**Crystals of three elements: Poisson's ratio, Young's modulus and volume per atom**

For each of 6 crystals of three elements the table gives Poisson's ratio, Young's modulus and volume per atom from PBE calculations run in VASP.

| crystal | structure | Poisson's ratio | Young's modulus (GPa) | volume per atom (Å³) |
|---|---|---|---|---|
| VMoH | Cm | 0.327 | 226 | 10.591 |
| Ga3InN4 | P3m1 | 0.268 | 213 | 12.809 |
| LuH2Cl | P6/mmm | 0.295 | 76 | 15.549 |
| KSbO3 | R-3 | 0.288 | 82 | 16.103 |
| Ga2TlP3 | I-4m2 | 0.247 | 99 | 23.147 |
| Y3PbC | Pm-3m | 0.196 | 142 | 23.773 |

Sorting by Poisson's ratio roughly reverses the order by volume per atom, with smaller volumes per atom mostly among crystals of higher Poisson's ratio. The tendency fails for LuH2Cl compared with Ga3InN4. Its Poisson's ratio is higher (0.295 against 0.268), but its volume per atom is larger (15.549 Å³ against 12.809 Å³). The volume per atom is largest for Y3PbC (23.773 Å³) and smallest for VMoH (10.591 Å³).

Compared with measurement, PBE volumes are usually a little too large and PBE densities a little too low.